Calculated volume per atom, Fermi velocity and density of states near the Fermi level of crystals of space group P4/mmm

For 19 crystals of space group P4/mmm I computed volume per atom, Fermi velocity and density of states near the Fermi level at the revTPSS level in VASP 6.6.1. The table gives the values.

| crystal | volume per atom (Å³) | mean Fermi velocity (×10⁵ m/s) | DOS within 0.2 eV of the Fermi level (states/eV per atom) |
|---|---|---|---|
| Hf2CN | 11.899 | 9.1 | 0.215 |
| AlCu2Rh | 12.393 | 6.5 | 0.242 |
| HfNbC2 | 11.690 | 7.1 | 0.295 |
| TaNbC2 | 11.092 | 8.7 | 0.328 |
| AlGaIr2 | 13.543 | 3.6 | 0.364 |
| MgIn | 22.412 | 13.0 | 0.389 |
| TaNbN2 | 10.801 | 8.5 | 0.405 |
| AlGaNi2 | 11.719 | 7.0 | 0.424 |
| ZrNbN2 | 11.342 | 8.4 | 0.445 |
| NbRuN2 | 10.439 | 4.4 | 0.462 |
| NbVC2 | 10.143 | 5.2 | 0.503 |
| AlGaCo2 | 11.307 | 2.4 | 0.542 |
| MoSiN2 | 9.857 | 6.0 | 0.554 |
| HfMoN2 | 10.811 | 5.1 | 0.629 |
| ZrAl | 18.933 | 4.9 | 0.741 |
| TaRu | 15.555 | 5.0 | 0.981 |
| TiRh | 14.504 | 3.7 | 1.189 |
| TiMo | 15.971 | 4.1 | 1.239 |
| PdPt | 14.753 | 3.3 | 1.751 |

The Fermi velocity and the density of states near the Fermi level tend to move in opposite directions: a higher Fermi velocity usually comes with a lower density of states near the Fermi level. MoSiN2 and AlGaIr2 are an exception. MoSiN2 has the higher Fermi velocity (6.0 ×10⁵ m/s against 3.6 ×10⁵ m/s). Yet its density of states near the Fermi level is higher, at 0.554 states/eV per atom against 0.364 states/eV per atom. The highest density of states near the Fermi level in the table belongs to PdPt (1.751 states/eV per atom), the lowest to Hf2CN (0.215 states/eV per atom).